Values of distance to the site's neighbours and change in volume per atom for point defects in crystals that contain nickel

Calculations with MACE-MPA-0, performed in MACE, provide the distance to the site's neighbours and change in volume per atom of the 11 point defects in crystals that contain nickel shown below.

\begin{tabular}{lrrrr}
\hline
crystal & crystal structure & defect & mean distance to neighbours (Å) & change in volume (\%) \\
\hline
ZnNiSe2 & R-3m & In-doped, −1.6\% biaxial strain in the (0001) plane, cell of 28 atoms & 2.814 & 1.46 \\
AlNi & CsCl type & Mg-doped, cell of 32 atoms & 2.636 & 2.36 \\
Al2Ni3Pt3 & Pmmm & 25\% Fe, +2.4\% biaxial strain in the (001) plane & 2.631 & 0.19 \\
ZrNi & Cmcm & W-doped, cell of 24 atoms & 2.598 & -2.15 \\
NiSi & P2\_13 & 12.5\% Sn & 2.583 & 6.15 \\
Ni & fcc & Ag-doped, cell of 27 atoms & 2.562 & 2.28 \\
Zr4Ni2N & Fd-3m & Ti-doped, cell of 28 atoms & 2.547 & -1.38 \\
HfNi5 & F-43m & Pt-doped, cell of 24 atoms & 2.462 & 2.04 \\
Co3NiSi8 & C2/m & Ga-doped, cell of 36 atoms & 2.414 & 0.57 \\
NiS2 & Pa-3 & P-doped, cell of 24 atoms & 2.277 & -0.08 \\
Fe3Ni20B6 & Fm-3m & Pt-doped, cell of 29 atoms & 2.197 & 1.98 \\
\hline
\end{tabular}

A trend linking the change in volume per atom to the distance to the site's neighbours cannot be discerned among these values. Among these crystals, NiSi with 12.5% Sn shows the largest change in volume per atom (6.15 %), while W-doped ZrNi shows the smallest (-2.15 %).